### Crystals of space group I-4 that contain oxygen: lattice parameter a and density

We ran rSCAN calculations in VASP for 7 crystals of space group I-4 that contain oxygen. The table shows the resulting lattice parameter a and density. The mean atomic mass was not computed. It is taken from each formula.

```
crystal    a (Å)  mean atomic mass (u)  density (g/cm³)
MgZnNi4O8   5.84                 32.32            5.482
BaW2PbO8    5.55                 70.02            7.397
SnSiO4      5.25                 35.13            3.271
BSbO4       4.75                 32.76            4.151
BAsO4       4.49                 24.95            3.622
BPO4        4.35                 17.63            2.796
BNO4        4.00                 14.80            3.077
```

MgZnNi4O8 has the largest lattice parameter a, at 5.84 Å. BNO4 has the smallest lattice parameter a, at 4.00 Å. In most cases, the crystal with the higher density also has the larger lattice parameter a. BaW2PbO8 is an exception. Its density is higher than that of MgZnNi4O8 (7.397 g/cm³ against 5.482 g/cm³), but its lattice parameter a is smaller (5.55 Å against 5.84 Å). The 4 crystals that contain boron have a mean lattice parameter a of 4.40 Å. For the others, the mean is 5.55 Å.